# Crystals of three elements compared by minimum direct gap and effective electron mass

Using CP2K and PBE+D3, I worked out the minimum direct gap and effective electron mass of 13 crystals of three elements. The results are gathered in the table. The geometries were relaxed beforehand, using PBEsol. The mean atomic mass is not a result of the calculations. I read it off the formula.

| crystal | structure | mean atomic mass (u) | minimum direct gap (eV) | electron mass (mₑ) |
|---|---|---|---|---|
| SiTeO4 | Cmmm | 36.6 | 0.97 | 1.0 |
| GeTeO4 | Cmmm | 44.0 | 1.65 | 0.9 |
| Si3SnO8 | R3m | 27.6 | 3.18 | 0.7 |
| CaClF | P4/nmm | 31.5 | 5.63 | 0.6 |
| BaClF | P4/nmm | 63.9 | 5.39 | 0.5 |
| SrClF | P4/nmm | 47.4 | 5.97 | 0.5 |
| BaIF | P4/nmm | 94.4 | 3.89 | 0.5 |
| GaAl3N4 | P-43m | 25.8 | 3.48 | 0.4 |
| Sn2SeS3 | Ima2 | 68.8 | 0.77 | 0.4 |
| Al5In2P7 | I-4m2 | 41.5 | 1.49 | 0.4 |
| Al5GaN6 | P31m | 24.1 | 3.79 | 0.3 |
| GaInO3 | R3c | 46.5 | 1.81 | 0.2 |
| AlIn4N5 | C2/m | 55.6 | 0.84 | 0.1 |

I looked for a link between the minimum direct gap and the effective electron mass in these crystals and did not find a clear one. Of all the crystals in the table, SiTeO4 has the largest effective electron mass, 1.0 mₑ. The smallest effective electron mass, 0.1 mₑ, belongs to AlIn4N5.